Calculated density and mean nearest-neighbour distance for crystals that contain aluminium

The table lists density and mean nearest-neighbour distance for 10 crystals that contain aluminium, all calculated at the PBEsol level with VASP 6.6.1.

| crystal | structure | density (g/cm³) | mean nearest-neighbour distance (Å) |
|---|---|---|---|
| Al5Ni | R-3c | 3.6 | 2.6941 |
| Al5Sb3As2 | I-4m2 | 4.1 | 2.5623 |
| ScAl2Ga3N6 | P31m | 4.7 | 1.9268 |
| La2AlFeS6 | Fm-3m | 4.9 | 2.4438 |
| Sc2Al3InCu3O12 | Cm | 4.9 | 1.9210 |
| AlGa3Sb2As2 | Amm2 | 5.1 | 2.5242 |
| AlAgSe2 | P3m1 | 5.8 | 2.5361 |
| TiAl4W | Amm2 | 6.2 | 2.6706 |
| AlAg2BC2 | P-6m2 | 6.5 | 2.1031 |
| TiAlCu6 | Pmm2 | 7.8 | 2.5225 |

The mean nearest-neighbour distance ranges from 1.9210 Å for Sc2Al3InCu3O12 to 2.6941 Å for Al5Ni. For these entries, mean nearest-neighbour distance and density appear unrelated.